**Computed volume per atom, formation energy and minimum direct gap across crystals that contain strontium**

We report here the volume per atom, formation energy and minimum direct gap of 17 crystals that contain strontium. Each value comes from a PBEsol calculation run in VASP.

| crystal | structure | volume per atom (Å³) | formation energy (eV/atom) | minimum direct gap (eV) |
|---|---|---|---|---|
| Sr2TiO4 | I4/mmm | 13.4 | -3.184 | 2.12 |
| SrCaAsI | Pmm2 | 43.2 | -1.150 | 1.02 |
| Sr2PdO3 | Immm | 14.8 | -2.162 | 0.53 |
| Na2SrCdSb2 | Pmc2_1 | 28.8 | -0.615 | 0.20 |
| Sr2ScTaO6 | Amm2 | 13.2 | -3.244 | 1.46 |
| Ba2SrZr3O9 | Cmm2 | 14.5 | -3.403 | 3.41 |
| SrHfSe3 | P4mm | 27.8 | -1.443 | 0.93 |
| SrCrO4 | P2_1/c | 14.1 | -2.467 | 2.77 |
| Ba3SrTi2O8 | Amm2 | 14.6 | -3.137 | 1.93 |
| Sr2HfSnN4 | C2/m | 14.2 | -0.942 | 1.31 |
| BaSr2S3 | P-3m1 | 28.5 | -2.148 | 2.43 |
| Sr2NbSbO6 | Pmm2 | 15.9 | -2.463 | 1.30 |
| Sr5Br8Cl2 | P4/n | 29.9 | -2.353 | 4.49 |
| Sr2Zr7O16 | R-3 | 12.6 | -3.514 | 4.20 |
| Sr4Sb2O | I4/mmm | 29.8 | -1.621 | 0.99 |
| SrZr2PbO6 | I-42m | 13.8 | -2.985 | 3.38 |
| Sr3AlN3 | P6_3/m | 18.8 | -0.907 | 0.53 |

When the crystals are compared pairwise, the one with the larger minimum direct gap mostly has the lower formation energy. An exception is found in Sr5Br8Cl2 and Sr2ScTaO6. The minimum direct gap is 4.49 eV for Sr5Br8Cl2 and 1.46 eV for Sr2ScTaO6, so Sr5Br8Cl2 has the larger minimum direct gap, while its formation energy, -2.353 eV/atom, is higher than that of Sr2ScTaO6, -3.244 eV/atom. The same kind of deviation is seen between Sr2HfSnN4 and Sr2PdO3. The minimum direct gap of Sr2HfSnN4 is larger than that of Sr2PdO3 (1.31 eV and 0.53 eV), and yet the formation energy of Sr2HfSnN4 is higher, at -0.942 eV/atom against -2.162 eV/atom. The minimum direct gap is almost equal for Sr2HfSnN4 (1.31 eV) and Sr2NbSbO6 (1.30 eV), whereas the formation energy is -0.942 eV/atom for the former and -2.463 eV/atom for the latter.